# Calculated volume per atom, Debye temperature and estimated Vickers hardness of crystals of space group R3m

We ran MACE-MPA-0 calculations in MACE 0.3.16 for 10 crystals of space group R3m. The table shows the resulting volume per atom, Debye temperature and estimated Vickers hardness.

| crystal | volume per atom (Å³) | elastic Debye temperature (K) | estimated Vickers hardness (GPa) |
|---|---|---|---|
| InAlSb2 | 32.9 | 210.40 | 3.0 |
| In7Sb3P4 | 30.4 | 208.61 | 2.9 |
| AlIn3SbAs3 | 29.5 | 224.29 | 3.3 |
| AlInAs2 | 26.3 | 262.23 | 3.8 |
| GaInP2 | 23.9 | 324.99 | 5.1 |
| Al2Ga3SbP4 | 22.3 | 363.50 | 5.4 |
| Al4Ga3As3P4 | 21.9 | 398.03 | 6.1 |
| Si9Sn | 21.8 | 444.33 | 6.0 |
| Si9C | 18.5 | 546.20 | 6.8 |
| GaBP2 | 15.8 | 464.63 | 7.0 |

In most cases, the crystal with the higher estimated Vickers hardness has the smaller volume per atom. InAlSb2 and In7Sb3P4 break the trend. With 3.0 GPa, the estimated Vickers hardness of InAlSb2 is higher than the 2.9 GPa of In7Sb3P4. The volume per atom of InAlSb2 is larger, though: 32.9 Å³ against 30.4 Å³. The largest volume per atom is found for InAlSb2 (32.9 Å³), the smallest volume per atom for GaBP2 (15.8 Å³). The mean volume per atom is 28.6 Å³ for the 5 crystals that contain indium and 20.1 Å³ for the rest.